Computed density and band gap, crystals that contain potassium

This table holds density and band gap of 12 crystals that contain potassium, all worked out by calculation in the unnamed code with r2SCAN+D3(BJ)-ATM.

```json
[
  {"crystal": "KMgF3 (cubic perovskite)", "density (g/cm³)": 3.20, "band gap (eV)": 8.376},
  {"crystal": "KF (rock salt)", "density (g/cm³)": 2.60, "band gap (eV)": 6.989},
  {"crystal": "KSrCO3F (P-6m2)", "density (g/cm³)": 3.07, "band gap (eV)": 4.748},
  {"crystal": "K2La2Zr3SnO12 (I4mm)", "density (g/cm³)": 5.64, "band gap (eV)": 3.743},
  {"crystal": "K2La2ZrSn3O12 (I4mm)", "density (g/cm³)": 6.13, "band gap (eV)": 3.623},
  {"crystal": "KLiTaNbO6 (R3)", "density (g/cm³)": 5.58, "band gap (eV)": 3.314},
  {"crystal": "KLaSn2O6 (P4/mmm)", "density (g/cm³)": 6.39, "band gap (eV)": 2.363},
  {"crystal": "K2TaNbO6 (P4/mmm)", "density (g/cm³)": 5.87, "band gap (eV)": 2.012},
  {"crystal": "KLaZnH6 (P3m1)", "density (g/cm³)": 4.17, "band gap (eV)": 1.929},
  {"crystal": "K2PdC2 (P-3m1)", "density (g/cm³)": 2.96, "band gap (eV)": 1.599},
  {"crystal": "K3Ta2NbSe9 (P4/mmm)", "density (g/cm³)": 5.45, "band gap (eV)": 0.000},
  {"crystal": "K3Ta2NbS9 (P4/mmm)", "density (g/cm³)": 4.23, "band gap (eV)": 0.000}
]
```

The band gap and the density appear unrelated across this table. At the top of the range in density stands KLaSn2O6, with 6.39 g/cm³. At the bottom stands KF, with 2.60 g/cm³. Among the crystals, the 3 that contain fluorine average 2.96 g/cm³ in density. The others average 5.16 g/cm³.